The table lists 10 films that contain fluorine. For each one it gives the ionisation energy, band gap, surface energy and electron affinity. All values were calculated with PBEsol in Quantum ESPRESSO 7.5.

```
crystal         crystal structure    film  ionisation energy (eV)  band gap (eV)  surface energy (J/m²)  electron affinity (eV)
NaF(001)                rock salt  11.6 Å                     6.8           5.73                   0.29                   1.086
LaSeF(11-20)             P6_3/mmc   4.2 Å                     5.9           1.85                   0.56                   4.040
CsBrF6(11-20)                 R-3   4.0 Å                     8.1           3.70                   0.07                   4.441
BaCdAsF(100)               P4/nmm   8.8 Å                     3.6           0.96                   0.66                   2.596
KCaCO3F(11-20)              P-6m2   7.6 Å                     5.8           3.98                   0.47                   1.779
SrCdSbF(100)               P4/nmm   6.6 Å                     3.1           0.15                   0.62                   2.998
KSbF6(001)                  Fm-3m   4.5 Å                     9.4           5.48                   0.08                   3.908
BaCaF4(11-20)                R-3m   8.3 Å                     6.5           5.62                   0.36                   0.888
NaTlGeF6(110)               F-43m   8.8 Å                     7.6           5.21                   0.23                   2.390
YOF(100)                   P4/nmm   3.8 Å                     5.7           4.27                   0.89                   1.471
```

The surface energy and the ionisation energy tend to move in opposite directions. Where the surface energy is higher, the ionisation energy is usually lower. Not every crystal fits. YOF(100) has a higher surface energy than SrCdSbF(100), 0.89 J/m² against 0.62 J/m². Yet its ionisation energy is higher, 5.7 eV against 3.1 eV. At the top for surface energy stands YOF(100), with 0.89 J/m². At the bottom stands CsBrF6(11-20), with 0.07 J/m².